The table lists 15 films that contain gallium with their electron affinity and band gap. I calculated all values with HSE06 in the unnamed plane-wave code. Structures had been relaxed with r2SCAN prior to these runs.

| crystal | crystal structure | film | electron affinity (eV) | band gap (eV) |
|---|---|---|---|---|
| MgGa2SiN4(100) | I-42m | 11.4 Å | 5.5 | 1.1 |
| GaIn5N6(10-10) | P31m | 15.6 Å | 4.5 | 1.2 |
| AlGa2In2Sb5(11-20) | R3m | 6.8 Å | 4.4 | 0.6 |
| Ti2GaPt2Sb(110) | I-42d | 10.7 Å | 4.1 | 0.2 |
| Ga4CdBi4S(010) | R3m | 6.6 Å | 4.0 | 0.7 |
| Ga2AgAsSe2(100) | I-4m2 | 4.0 Å | 3.9 | 0.9 |
| GaInAs2(11-20) | R3m | 12.5 Å | 3.9 | 1.4 |
| AlGa4As5(11-20) | R3m | 8.0 Å | 3.8 | 1.7 |
| Al3GaP2N2(11-20) | P3m1 | 5.2 Å | 3.7 | 2.2 |
| GaIn4Sb5(100) | I-4m2 | 9.3 Å | 3.7 | 1.2 |
| AlGaIn3Sb5(11-20) | R3m | 9.0 Å | 3.7 | 1.3 |
| Ga2In3As3P2(11-20) | R3m | 4.1 Å | 3.4 | 2.3 |
| GaAlN2(11-20) | R3m | 9.4 Å | 3.0 | 3.3 |
| ScGaCu2O4(11-20) | P-3m1 | 6.2 Å | 2.7 | 2.4 |
| Sc2GaN3(100) | Cmc2_1 | 16.1 Å | 1.5 | 1.9 |

For electron affinity, the range runs from 1.5 eV for Sc2GaN3(100) up to 5.5 eV for MgGa2SiN4(100). I see a tendency for a larger electron affinity to go with a smaller band gap. It is not without exceptions. I note an exception in MgGa2SiN4(100) and Ti2GaPt2Sb(110). The electron affinity is 5.5 eV for MgGa2SiN4(100) and 4.1 eV for Ti2GaPt2Sb(110), and the band gap is 1.1 eV and 0.2 eV, so the band gap of MgGa2SiN4(100) is larger.